For 15 point defects in crystals that contain arsenic I have computed the maximum gap near the Fermi level and outward shift of the neighbours with PBEsol, using VASP 6.6.1. The results are collected in the table below.

```
crystal       crystal structure                                                                      defect  max. gap near the Fermi level (eV)  mean outward shift of neighbours (Å)
Ga4SbAs2P                  Pmm2                                         As-on-Sb antisite, cell of 32 atoms                                 0.2                                -0.124
AlIn3SbAs3                  R3m                                         As-on-In antisite, cell of 32 atoms                                 0.2                                -0.034
Al8As5P3                     Pm                                  As vacancy (site 2 of 5), cell of 31 atoms                                 0.3                                -0.198
AlGaInAs3                  P3m1                                         Al-on-Ga antisite, cell of 24 atoms                                 0.3                                 0.000
Ga5Sb2AsP2                   Cm                           As-on-Sb antisite (site 1 of 2), cell of 30 atoms                                 0.3                                -0.133
Al3In4As2P5                 R3m                        As vacancy (next to 3 Al and 1 In), cell of 41 atoms                                 0.3                                -0.276
AlB5As6                      Pm                                   B vacancy (site 4 of 5), cell of 23 atoms                                 0.4                                -0.037
TiCdAsP                     R3m  As-on-P antisite, +1% biaxial strain in the (0001) plane, cell of 32 atoms                                 0.5                                 0.081
AlGaIn4As2P4               C222                           Ga-on-In antisite (site 1 of 2), cell of 24 atoms                                 0.6                                -0.130
Al3SbAsP                     Cm                                          P-on-Sb antisite, cell of 36 atoms                                 0.9                                -0.206
Li4Zn4As3P                P-43m                                                Zn vacancy, cell of 23 atoms                                 0.9                                 0.021
Ag3AsS3                     R3c                                                As vacancy, cell of 27 atoms                                 0.9                                -0.330
ZnSiAs2              I2_12_12_1         Zn vacancy, −1% biaxial strain in the (100) plane, cell of 31 atoms                                 0.9                                -0.255
Ga6AsP5                    P3m1                            As-on-P antisite (site 2 of 5), cell of 36 atoms                                 1.3                                 0.064
Li6SbAsO8                    P2                                  O vacancy (next to 1 As), cell of 31 atoms                                 2.7                                -0.074
```

Between maximum gap near the Fermi level and outward shift of the neighbours the table shows no evident connection. No crystal in the table exceeds the As-on-P antisite in TiCdAsP in outward shift of the neighbours (0.081 Å), and none falls below the As vacancy in Ag3AsS3 (-0.330 Å).